The table lists the Fermi velocity, elastic constant C11 and bulk modulus of 12 crystals of the NiAs type, calculated with r2SCAN in the unnamed plane-wave code.

```
crystal  mean Fermi velocity (×10⁵ m/s)  C11 (GPa)  bulk modulus (GPa)
NbAs                              2.643     202.80                 156
ScSe                              4.067     133.20                  87
WN                                4.415     611.62                 387
NbC                               4.485     564.96                 307
ZrN                               6.317     501.48                 259
MoN                               7.217     584.69                 360
PdPb                              8.246     108.53                  93
PtPb                              8.318     137.40                 108
AuSi                              8.957     149.67                 118
InSn                             10.609      55.86                  45
SiSn                             10.874      92.56                  68
AuPb                             12.219      80.21                  68
```

WN has the highest bulk modulus in the table, at 387 GPa, and InSn the lowest, at 45 GPa. Ordered by bulk modulus, the crystals fall roughly into the same order of elastic constant C11. Compared with ScSe, PdPb has a higher bulk modulus (93 GPa against 87 GPa) but a lower elastic constant C11 (108.53 GPa against 133.20 GPa), contrary to the trend.